This table holds lattice parameter b and lattice parameter a for 13 crystals of space group P2/m that contain selenium. The calculations used LDA as implemented in CP2K 2026.2.

```
crystal,b (Å),a (Å)
Sn4Pb2Te3Se3,4.3208,7.456
Bi4Te4SeS,4.2518,7.364
Pb3SeS2,4.1569,7.196
Sb4Te4SeS,4.1558,7.204
Sb4Te3Se3,4.1466,7.176
Sb4Se3S3,3.9266,6.767
Sc4Te3Se3,3.9034,6.777
As4Te4SeS,3.8969,6.750
Al4Te3Se3,3.7544,6.599
GeSnSe4,3.7002,5.782
ZrTiSe4,3.5789,5.903
MoSnSe4,3.5282,5.567
SiSeS,3.3519,5.790
```

Where the lattice parameter a is larger, the lattice parameter b is usually larger too. Compare Sb4Te4SeS and Pb3SeS2. Sb4Te4SeS has a larger lattice parameter a (7.204 Å, against 7.196 Å for Pb3SeS2), but a smaller lattice parameter b (4.1558 Å, against 4.1569 Å). Crystals that contain tellurium (7 of them) average 7.047 Å in lattice parameter a, the rest 6.168 Å.